The table below gives the minimum direct gap and effective hole mass for 7 crystals that contain nitrogen. All values were obtained from rev-vdW-DF2 calculations carried out in CP2K. Structural relaxation had been carried out separately with PBEsol before the properties were computed.

```
crystal	minimum direct gap (eV)	hole mass (mₑ)
YSc2InN4 (P2/m)	0.8	0.402
Sc4InN5 (I4/m)	1.5	0.447
ZrHf2N4 (R3m)	0.9	0.632
MgGeN2 (R-3m)	2.8	0.701
Si5GeN8 (Pm)	4.4	1.048
TaNO (C2/m)	2.5	1.134
YScAlN3 (P3m1)	2.6	1.969
```

- Among the crystals considered, YScAlN3 has the largest effective hole mass (1.969 mₑ), whereas YSc2InN4 has the smallest effective hole mass (0.402 mₑ).
- In general, the minimum direct gap increases with the effective hole mass, so that a larger effective hole mass mostly goes along with a larger minimum direct gap.
- Comparing TaNO and MgGeN2 shows a deviation from this behaviour, since TaNO combines a larger effective hole mass (1.134 mₑ against 0.701 mₑ) with a minimum direct gap that is smaller (2.5 eV against 2.8 eV).
- A similar inversion also appears for YScAlN3 relative to Si5GeN8: its effective hole mass is larger (1.969 mₑ against 1.048 mₑ), while its minimum direct gap of 2.6 eV is smaller than the value of 4.4 eV obtained for Si5GeN8.